GPAW 26.7.0 calculations with PBEsol give the Poisson's ratio and Young's modulus of the 9 crystals that contain tellurium listed here.

| crystal | Poisson's ratio | Young's modulus (GPa) |
|---|---|---|
| Ca4Te3Se (Pm-3m) | 0.240 | 66.90 |
| SrMgTe2 (P4/mmm) | 0.255 | 58.98 |
| Zn4TeSe3 (Amm2) | 0.305 | 71.54 |
| Na2Ag2TeSe (P4mm) | 0.320 | 39.79 |
| ZnCdTe2 (P-4m2) | 0.323 | 49.01 |
| Li2Ag2TeSe (P4mm) | 0.338 | 42.31 |
| CdHg2Te2S (P3m1) | 0.362 | 37.70 |
| NaLiGa2Te4 (I-4) | 0.368 | 21.10 |
| HgPb2TeS2 (P3m1) | 0.372 | 21.26 |

Crystals with a higher Poisson's ratio mostly have a lower Young's modulus. The trend does not hold for Zn4TeSe3 and Ca4Te3Se: with a higher Poisson's ratio (0.305 against 0.240), Zn4TeSe3 has a higher Young's modulus (71.54 GPa against 66.90 GPa). The mean Young's modulus is 55.14 GPa for the 4 crystals that contain selenium and 37.61 GPa for all others. The Young's modulus is highest for Zn4TeSe3, at 71.54 GPa, and lowest for NaLiGa2Te4, at 21.10 GPa.